What this table holds is the Poisson's ratio, elastic constant C12, volume per atom and Young's modulus of 20 crystals that contain lanthanum. None of it is measured: every value comes from PET-OMat-S calculations run in UPET 0.3.1.

| crystal | structure | Poisson's ratio | C12 (GPa) | volume per atom (Å³) | Young's modulus (GPa) |
|---|---|---|---|---|---|
| LaZrTaO6 | P312 | 0.321 | 129.53 | 14.655 | 142 |
| LaVSO2 | P4/mmm | 0.310 | 139.64 | 15.462 | 142 |
| LaGa5Fe | P4/mmm | 0.222 | 23.87 | 19.093 | 122 |
| LiLaSb2O7 | I-4m2 | 0.228 | 5.07 | 14.159 | 115 |
| LaGa5Pt | P4/mmm | 0.245 | 21.63 | 20.296 | 112 |
| LaTlO3 | cubic perovskite | 0.362 | 76.46 | 15.931 | 105 |
| LaMg2Pt9 | R-3m | 0.412 | 127.20 | 18.234 | 85 |
| LaMn4Zn8 | I4/mmm | −0.032 | −29.88 | 15.011 | 82 |
| LaC2 | I4/mmm | 0.348 | 71.74 | 17.098 | 82 |
| LaH2 | fluorite | 0.282 | 50.15 | 15.050 | 80 |
| La4Se3S | Pm-3m | 0.332 | 19.03 | 27.706 | 68 |
| LaZnPt2 | P4/mmm | 0.397 | 93.51 | 19.556 | 64 |
| LaIn3 | Cu3Au type | 0.276 | 31.98 | 27.583 | 64 |
| LaMnPb2 | I4/mmm | 0.280 | 32.24 | 27.743 | 62 |
| La3CoBr3 | Pm-3m | 0.276 | 20.33 | 31.257 | 60 |
| Li2LaPb | Heusler | 0.225 | 16.34 | 22.674 | 60 |
| La3InSi | Pm-3m | 0.209 | 2.31 | 37.171 | 58 |
| La2TeS2 | P-3m1 | 0.318 | 49.35 | 30.548 | 57 |
| LaZn | CsCl type | 0.322 | 39.16 | 26.565 | 47 |
| LiLa2ZnIn2 | P-6m2 | 0.325 | 29.00 | 26.638 | 42 |

Looking across the table, a higher elastic constant C12 tends to come with a higher Poisson's ratio. An exception is LaH2: its elastic constant C12 is higher than that of La4Se3S (50.15 GPa against 19.03 GPa), yet its Poisson's ratio is lower (0.282 against 0.332). Comparing LaVSO2 with LaC2 gives another case that breaks the pattern, since LaVSO2 has the higher elastic constant C12, 139.64 GPa compared with 71.74 GPa, and yet its Poisson's ratio of 0.310 is lower than the 0.348 of LaC2.